## A look at electron affinity and band gap across films that contain iodine

This table lists electron affinity and band gap for 9 films that contain iodine, all calculated with r2SCAN in VASP.

```
crystal       crystal structure                     film  electron affinity (eV)  band gap (eV)
RbI(001)                      –   8 Å, Rb at the surface                     1.3            4.5
CsRb2I3(001)                  –  12 Å, Rb at the surface                     1.5            4.3
CsK2I3(001)                   –   12 Å, K at the surface                     1.7            4.2
TlPbI3(110)                Cmcm                   17.5 Å                     3.5            2.7
InI(010)                   Cmcm                    6.2 Å                     2.5            2.5
TlI(110)              CsCl type                    8.9 Å                     3.6            2.1
CuI(110)            zinc blende                   12.6 Å                     2.8            2.0
CsAg2I3(001)                  –  12 Å, Ag at the surface                     5.4            1.3
Cs2PdI6(100)             I4/mmm                   18.5 Å                     5.5            0.7
```

Crystals with a larger electron affinity mostly have a smaller band gap. It doesn't hold for TlPbI3(110) compared with InI(010). Its electron affinity is larger (3.5 eV against 2.5 eV), yet its band gap, at 2.7 eV, is larger than that of InI(010), at 2.5 eV.